Crystals of the CsCl type: computed Fermi velocity, density and volume per atom

Below are the Fermi velocity, density and volume per atom of 8 crystals of the CsCl type. These were computed, not measured. We used r2SCAN as run in VASP 6.6.1.

```
crystal,mean Fermi velocity (×10⁵ m/s),density (g/cm³),volume per atom (Å³)
YAs,4.091,5.97,22.8
ScPd,6.948,7.01,17.9
MgPt,7.094,11.84,15.4
TaPt,4.571,18.53,16.9
ErCd,1.983,9.07,25.6
PdPt,5.375,16.42,15.2
LuZn,5.266,9.58,20.8
HgO,1.768,13.45,13.4
```

The volume per atom was largest for ErCd (25.6 Å³) and smallest for HgO (13.4 Å³). We saw a tendency in the table. Where the volume per atom was larger, the density was mostly lower. An exception appeared with TaPt. Its volume per atom of 16.9 Å³ exceeded the 13.4 Å³ of HgO. Its density of 18.53 g/cm³ was nonetheless higher than that of HgO, which was 13.45 g/cm³. The atoms of TaPt took up more room than those of HgO. Still, TaPt was denser. The reason was mass. The mean atomic mass was 188.0 u for TaPt and 108.3 u for HgO. Dividing mass by volume per atom put TaPt ahead. Among the crystals that contain platinum, 3 in all, the volume per atom averaged 15.8 Å³. The remaining crystals averaged 20.1 Å³.